I ran LDA calculations in GPAW for 18 crystals that contain sulfur, and the table collects their minimum direct gaps. All structures come from an earlier relaxation with r2SCAN. I took the mean atomic mass straight from the formula, not from the calculations.

\begin{tabular}{lrrr}
\hline
crystal & structure & mean atomic mass (u) & minimum direct gap (eV) \\
\hline
Li2SO4 & P2\_1/c & 15.7 & 6.075 \\
MgS & NiAs type & 28.2 & 3.354 \\
Li2ZrSO6 & R3 & 23.3 & 3.255 \\
MgS & P6\_3mc & 28.2 & 3.209 \\
MgS & wurtzite & 28.2 & 3.207 \\
NaHS & P2\_1/m & 18.7 & 2.957 \\
TaTl3S4 & I-43m & 115.3 & 2.467 \\
ZnS & wurtzite & 48.7 & 1.978 \\
ZnS & P6\_3mc & 48.7 & 1.909 \\
Ba2CdS3 & Pnma & 80.5 & 1.900 \\
Li2CdSnS4 & I-42m & 46.7 & 1.702 \\
Ga2S3 & Imm2 & 47.1 & 1.401 \\
ZnCd3S4 & I-42m & 66.4 & 0.985 \\
ZnCd2SeS2 & Imm2 & 72.2 & 0.821 \\
SnPbSeS & Amm2 & 109.2 & 0.674 \\
Mg3Cd3Te4S2 & Pm & 82.1 & 0.628 \\
Ge2Sb2S5 & Cm & 61.0 & 0.357 \\
Pb2SeS & P4/mmm & 131.4 & 0.147 \\
\hline
\end{tabular}

Crystals with a higher mean atomic mass mostly have a smaller minimum direct gap, though not in every case. TaTl3S4 does not fit the trend. Compared with Ge2Sb2S5, its mean atomic mass is higher (115.3 u against 61.0 u), while its minimum direct gap is larger (2.467 eV against 0.357 eV).